## Calculated volume per atom and density of crystals that contain tungsten

Below are 10 crystals that contain tungsten with their volume per atom and density. All values were calculated with PET-MAD-S 1.6 using UPET 0.3.1.

```
crystal,structure,volume per atom (Å³),density (g/cm³)
TaWN2,P-3m1,10.4,15.699
TiWBi2O8,C2,12.8,8.377
WMoB8,Pmmm,8.4,7.224
WN,WC type,10.1,16.211
W2MoSi6,C2/m,13.3,8.759
TaW2Mo3C6,P3m1,10.6,11.814
ZrHfW2O8,C222,12.8,8.266
NbW3Si3Ge,Pmm2,15.0,11.069
TaWC2,R-3m,10.7,15.084
VWN2,P-6m2,9.4,11.604
```

Volume per atom does not follow density in any clear way across these crystals. To get the density in g/cm³, divide the mean atomic mass (in u) by the volume per atom (in Å³) and multiply by 1.6605.